The following table gives calculated maximum zone-centre phonon frequency without LO shift, formation energy, density and minimum optical phonon frequency for 8 crystals of space group Pmm2. The calculations used PBEsol and were carried out in VASP 6.6.1.

| crystal | max. phonon at Γ, no LO shift (cm⁻¹) | formation energy (eV/atom) | density (g/cm³) | min. optical phonon at Γ (cm⁻¹) |
|---|---|---|---|---|
| MgZn5S6 | 371.87 | -0.91 | 3.8 | 47.68 |
| Al5GaAs6 | 377.64 | -0.41 | 4.0 | 60.96 |
| ZrSiC2 | 1104.37 | 0.36 | 4.8 | 161.12 |
| Si2Ge3Sn3 | 348.10 | 0.10 | 5.0 | 39.64 |
| Ga4SbAs3 | 261.48 | -0.24 | 5.4 | 55.92 |
| Zn4Te3Se | 207.18 | -0.45 | 5.7 | 46.34 |
| K2NbBiO6 | 687.96 | -1.89 | 5.7 | -169.39 |
| Hg4Te3S | 230.57 | -0.14 | 7.9 | 16.72 |

The density spans a range from 3.8 g/cm³ for MgZn5S6 up to 7.9 g/cm³ for Hg4Te3S. Sorting by density and by minimum optical phonon frequency gives broadly opposite orders, since crystals with a higher density tend to have a lower minimum optical phonon frequency. ZrSiC2 and MgZn5S6 go against this tendency. The density of ZrSiC2 (4.8 g/cm³) is higher than that of MgZn5S6 (3.8 g/cm³), yet its minimum optical phonon frequency (161.12 cm⁻¹) is higher than the minimum optical phonon frequency of MgZn5S6 (47.68 cm⁻¹). When reading the table, treat a negative phonon frequency as an imaginary frequency. This means the structure, as computed, is not stable in this form.